Mean nearest-neighbour distance and surface energy were calculated for 10 films with (110) faces with PET-OMat-S+D3(BJ) in UPET and are collected below.

| crystal | crystal structure | film | mean nearest-neighbour distance (Å) | surface energy (J/m²) |
|---|---|---|---|---|
| LuPO4(110) | I4_1/amd | 9.6 Å | 1.6628 | 1.2 |
| In2Ge2O7(110) | C2/m | 10.6 Å | 1.8417 | 1.0 |
| CaB6(110) | Pm-3m | 14.7 Å | 1.8445 | 3.2 |
| HfSi2C3(110) | Cmc2_1 | 5.0 Å | 1.8746 | 2.3 |
| AgGaS2(110) | I-42d | 5.9 Å | 2.2937 | 0.6 |
| GaP(110) | zinc blende | 9.6 Å | 2.3442 | 1.0 |
| RhSb3(110) | Im-3 | 3.3 Å | 2.5466 | 1.1 |
| AlCuTe2(110) | I-42d | 6.4 Å | 2.5631 | 0.5 |
| In2AsP(110) | I-42d | 12.9 Å | 2.5681 | 0.7 |
| In2GeTe(110) | I-42d | 9.0 Å | 2.7101 | 0.5 |

Crystals with a higher surface energy mostly have a smaller mean nearest-neighbour distance. CaB6(110) vs LuPO4(110): the surface energy of CaB6(110) is higher (3.2 J/m² vs 1.2 J/m²), its mean nearest-neighbour distance larger (1.8445 Å vs 1.6628 Å). Contrary to the trend.